The table below lists the work function and mean nearest-neighbour distance of 15 films with (11-20) faces, calculated with PBE in GPAW.

| crystal | crystal structure | film | work function (eV) | mean nearest-neighbour distance (Å) |
|---|---|---|---|---|
| PdPtSi4(11-20) | R-3m | 4.4 Å | 4.6 | 2.483 |
| AgAu(11-20) | R-3m | 5.8 Å | 4.5 | 2.808 |
| YGa2(11-20) | P6/mmm | 10.6 Å | 4.3 | 2.730 |
| HfSi(11-20) | NiAs type | 5.6 Å | 4.2 | 2.645 |
| Bi(11-20) | – | 9 Å, Bi at the surface | 4.1 | 3.065 |
| TaNbC2(11-20) | R-3m | 7.9 Å | 3.9 | 2.154 |
| TaAl(11-20) | WC type | 7.3 Å | 3.8 | 2.775 |
| ZrTe(11-20) | NiAs type | 5.6 Å | 3.7 | 2.841 |
| TiS(11-20) | WC type | 8.2 Å | 3.7 | 2.431 |
| BaPtSb(11-20) | P-6m2 | 11.5 Å | 3.5 | 2.898 |
| ZrNbC2(11-20) | R-3m | 8.1 Å | 3.5 | 2.176 |
| TiNbC(11-20) | P3m1 | 4.6 Å | 3.5 | 2.049 |
| Sc2Al5(11-20) | – | 10 Å, Sc at the surface | 3.4 | 2.782 |
| Ti2C(11-20) | R-3m | 4.6 Å | 3.3 | 2.039 |
| Hf(11-20) | – | 10 Å, Hf at the surface | 3.2 | 3.036 |

In the table, Bi(11-20) has the largest mean nearest-neighbour distance and Ti2C(11-20) the smallest, with values of 3.065 Å and 2.039 Å respectively. Setting the work function beside the mean nearest-neighbour distance, we see no recognizable trend in the values of this table.